For 15 crystals of four elements, the table lists band gaps as calculated at the GLLB-SC level in GPAW. Structural relaxation was done separately, with PBEsol, before these runs. Note on the table: the mean atomic mass is taken from the formula and is not a calculated quantity.

| crystal | structure | band gap (eV) | mean atomic mass (u) |
|---|---|---|---|
| NbVAg2O6 | Fm-3m | 1.54 | 46 |
| YSc2Ga3N6 | C2 | 3.13 | 39 |
| ZrTiSn2O6 | P4/mmm | 2.40 | 47 |
| AlGaB2N4 | P3m1 | 4.42 | 22 |
| Al2In2As3P | Fmm2 | 1.83 | 67 |
| Na2HfMoO6 | R3 | 3.69 | 42 |
| Al2InAsP2 | P3m1 | 2.47 | 51 |
| TaCu3Se3S | R3m | 2.60 | 80 |
| GeSnSeS3 | P1 | 3.22 | 61 |
| ScAuSn2O6 | Pmm2 | 1.84 | 58 |
| CaTi2GeO6 | Fm-3m | 4.13 | 30 |
| Y2HfTiO7 | Cm | 6.83 | 47 |
| B8Sb4As3P | I-4m2 | 1.11 | 52 |
| Cs2NaYBr6 | Fm-3m | 7.33 | 86 |
| Sr2TaAlO6 | P4/mmm | 2.98 | 48 |

Sorting by band gap does not bring the mean atomic mass into any clear order.